Calculated volume per atom and lattice parameter c of crystals of the NiAs type

Calculations with Quantum ESPRESSO at the PW91 level have now been completed for 10 crystals of the NiAs type, and the table gives their volume per atom and lattice parameter c.

```
crystal  volume per atom (Å³)  c (Å)
AlCu                     15.6   4.86
NbC                      11.3   5.35
CuBi                     21.9   5.19
SiC                       8.5   4.76
NbCu                     16.7   4.74
NbP                      16.3   6.35
CuSn                     19.3   5.07
NbS                      16.0   6.70
NbN                      10.7   5.57
BAs                      12.7   5.47
```

Ranked by lattice parameter c, NbS stands at the top with 6.70 Å and NbCu at the bottom with 4.74 Å. Here, volume per atom seems unrelated to lattice parameter c. For SiC and NbCu, the lattice parameter c is about the same (4.76 Å, 4.74 Å), while the volume per atom differs clearly (8.5 Å³, 16.7 Å³). Averaged over the 4 crystals that contain copper, the lattice parameter c is 4.96 Å, compared with 5.70 Å for all others.